The table below lists the work function and net spin moment per atom of 7 films with (110) faces that contain aluminium. All values were calculated with LDA in CP2K 2026.2. The atomic positions and cell shapes came from an earlier relaxation with PBEsol.

```
crystal	crystal structure	film	work function (eV)	net moment per atom (μB)
Mn2ZnAl(110)	P4/mmm	3.8 Å	4.38	1.73
AlFe2Co(110)	–	8 Å, Al at the surface	4.55	1.60
MnAl(110)	P4/mmm	3.9 Å	4.57	1.45
MnAlCo2(110)	Heusler	4.0 Å	4.66	1.08
Mn5Al3Co10Sn2(110)	–	10 Å, Sn at the surface	4.66	1.03
MnAlCdCu(110)	P4mm	8.0 Å	4.55	0.79
MnAl2Cu(110)	P4/mmm	5.9 Å	4.74	0.71
```

Mn2ZnAl(110) came out with the largest net spin moment per atom, 1.73 μB, and MnAl2Cu(110) with the smallest net spin moment per atom, 0.71 μB. I found that a larger net spin moment per atom usually went together with a smaller work function. The trend was broken by MnAlCo2(110) and MnAlCdCu(110): although the net spin moment per atom of MnAlCo2(110) (1.08 μB) was larger than that of MnAlCdCu(110) (0.79 μB), its work function (4.66 eV) was larger than that of MnAlCdCu(110) (4.55 eV).